Calculated maximum shift of a host atom, defect formation energy and outward shift of the neighbours of point defects in crystals that contain arsenic

The table lists the maximum shift of a host atom, defect formation energy and outward shift of the neighbours of 19 point defects in crystals that contain arsenic, calculated with SevenNet-l3i5 in SevenNet 0.13.0.

| crystal | crystal structure | defect | max. shift of a host atom (Å) | defect formation energy (eV) | mean outward shift of neighbours (Å) |
|---|---|---|---|---|---|
| Al3As2P | I-4m2 | P vacancy, cell of 29 atoms | 0.3 | 3.853 | −0.285 |
| Zr2As3Se | P4mm | Zr vacancy (next to 8 As and 1 Se), cell of 23 atoms | 0.1 | 3.507 | −0.053 |
| Li6SbAsO8 | P2 | O vacancy (next to 1 As), cell of 31 atoms | 0.5 | 3.166 | −0.051 |
| Al2Ga2SbAs2P | Fmm2 | P vacancy, cell of 31 atoms | 0.5 | 3.040 | −0.302 |
| AlGa4As5 | Cm | As vacancy (site 1 of 5), cell of 29 atoms | 0.1 | 2.907 | −0.073 |
| Ga2AsP | R3m | P vacancy, cell of 27 atoms | 0.1 | 2.713 | 0.033 |
| Ga6AsP5 | Pmm2 | P vacancy (site 1 of 3), cell of 23 atoms | 0.2 | 2.645 | −0.057 |
| In3As2P | P3m1 | As vacancy (site 2 of 2), cell of 23 atoms | 1.2 | 2.115 | −0.436 |
| AlIn6As7 | I-4m2 | As vacancy (site 2 of 4), cell of 27 atoms | 1.1 | 1.867 | −0.294 |
| In4Sb3As | P-43m | Sb vacancy, cell of 31 atoms | 0.3 | 1.686 | −0.228 |
| Al3Sb2As | P3m1 | Al-on-Sb antisite (site 1 of 4), cell of 48 atoms | 0.1 | 1.590 | −0.027 |
| AlAs | NiAs type | As vacancy, cell of 71 atoms | 0.2 | 1.377 | 0.205 |
| Al3In2Sb4As | R3m | Sb-on-Al antisite (site 2 of 3), cell of 30 atoms | 0.6 | 1.361 | 0.197 |
| AlGaInAs3 | P3m1 | As-on-Ga antisite, cell of 24 atoms | 0.1 | 1.190 | 0.048 |
| In6SbAs4P | Cm | Sb-on-In antisite (site 4 of 4), cell of 36 atoms | 0.1 | 1.156 | 0.011 |
| GaInSbAs | R3m | As-on-In antisite, cell of 28 atoms | 0.1 | 1.091 | −0.063 |
| InAs | zinc blende | As-on-In antisite, cell of 32 atoms | 0.1 | 0.728 | −0.097 |
| In4As2PN | Cm | N vacancy, cell of 31 atoms | 0.5 | 0.160 | −0.088 |
| MnPdAs | P-62m | As vacancy (next to 3 Mn and 6 Pd), cell of 26 atoms | 0.1 | −0.012 | −0.111 |

The defect formation energy ranges from −0.012 eV for the As vacancy in MnPdAs to 3.853 eV for the P vacancy in Al3As2P. The defect formation energy does not follow the maximum shift of a host atom in any recognisable way within this table. The 9 crystals that contain indium have a mean defect formation energy of 1.262 eV, the others one of 2.479 eV. Energies of the neutral defects are referred to the pure elements, with which the atoms are exchanged.